Young's modulus and transverse speed of sound computed for crystals of three elements

The following table gives calculated values of Young's modulus and transverse speed of sound for 13 crystals of three elements. All calculations used rSCAN and were run in VASP.

```
crystal          structure  Young's modulus (GPa)  transverse speed of sound (km/s)
Al4SbAs3             P-43m                 103.47                              3.27
Ge4Se3S              Pm-3m                 119.92                              3.06
MgBe2As2             P-3m1                 129.29                              3.60
Si4GeSn              I-4m2                 136.29                              3.89
MgBe2P2              P-3m1                 158.67                              5.16
HfPtGe        half-Heusler                 180.53                              2.31
HfSiC2                P3m1                 186.02                              3.09
HfPtSi        half-Heusler                 195.08                              2.49
MgCdO2              P4/mmm                 197.43                              3.56
HfPbO3    cubic perovskite                 248.69                              3.07
HfNF          half-Heusler                 255.36                              3.03
Ti3AuC               Pm-3m                 299.83                              3.88
YScN2               P4/mmm                 347.31                              5.33
```

Within this set, the transverse speed of sound does not follow the Young's modulus in any clear way.